**Calculated net spin moment per atom and degree of spin polarisation near the Fermi level of elemental crystals**

We ran LDA (VWN) calculations in FLEUR for 6 elemental crystals and report their net spin moment per atom and degree of spin polarisation near the Fermi level in the following table. Before these calculations, the structures had been relaxed with PBEsol.

```
crystal	net moment per atom (μB)	degree of spin polarisation (%)
Mn (bcc)	0.41	21.7
Pr (fcc)	1.71	70.1
Ni (bcc)	0.44	45.1
Co (bcc)	1.69	80.9
Ni (hcp)	0.59	82.5
Er (fcc)	2.24	92.5
```

At the top of the range in net spin moment per atom sits Er with 2.24 μB, and at the bottom Mn with 0.41 μB. As a rule, the net spin moment per atom tends to be larger where the degree of spin polarisation near the Fermi level is higher. An example that does not fit is Ni (hcp), whose degree of spin polarisation near the Fermi level (82.5 %) is higher than that of Pr (70.1 %), although its net spin moment per atom (0.59 μB) is smaller than that of Pr (1.71 μB).